For 13 crystals of space group P4/mmm, the minimum direct gaps were obtained from WC calculations carried out with FLEUR, and the results are collected in the following table. The underlying structures are those obtained from an earlier relaxation with PBE. The column for mean atomic mass follows from the formula of each crystal and does not depend on the calculations.

| crystal | minimum direct gap (eV) | mean atomic mass (u) |
|---|---|---|
| Tl2BrCl | 1.925 | 131 |
| Tl5ICl4 | 2.369 | 129 |
| ScAlN2 | 0.672 | 25 |
| RbKH2 | 2.738 | 32 |
| Ca2ZrTiO6 | 1.941 | 32 |
| BaSrTi2O6 | 1.956 | 42 |
| Na5ICl4 | 2.793 | 38 |
| In2BrCl | 1.022 | 86 |
| CaTi2PbO6 | 2.007 | 44 |
| SrTi2PbO6 | 1.968 | 49 |
| SrSn2PbO6 | 1.788 | 63 |
| Cs2BrCl | 4.314 | 95 |
| LuAl2BiO6 | 2.901 | 53 |

The extremes of the minimum direct gap in this set are Cs2BrCl, at 4.314 eV, and ScAlN2, at 0.672 eV, the former being the largest and the latter the smallest. The mean atomic mass and the minimum direct gap show no evident connection across these crystals.